Elastic constant C11 and Debye temperature of crystals of space group I-4m2 that contain tin

Calculations with GFN1-xTB, carried out in tblite 0.8.0, yielded the elastic constant C11 and Debye temperature of the 7 crystals of space group I-4m2 that contain tin shown in the table.

| crystal | C11 (GPa) | elastic Debye temperature (K) |
|---|---|---|
| Si2GeSn3 | 96.44 | 233.29 |
| Si2Sn | 118.79 | 315.11 |
| Si4SnC5 | 409.03 | 782.83 |
| Si4GeSn | 128.96 | 349.89 |
| Ge4Sn | 105.60 | 260.99 |
| Si4Ge5Sn | 124.65 | 328.50 |
| Si2Ge3Sn | 123.05 | 305.69 |

A higher Debye temperature is in general accompanied by a higher elastic constant C11. An exception is formed by Si2Sn and Si2Ge3Sn: Si2Sn has the higher Debye temperature (315.11 K against 305.69 K), yet its elastic constant C11 is lower (118.79 GPa against 123.05 GPa). The elastic constant C11 ranges from 96.44 GPa for Si2GeSn3 to 409.03 GPa for Si4SnC5.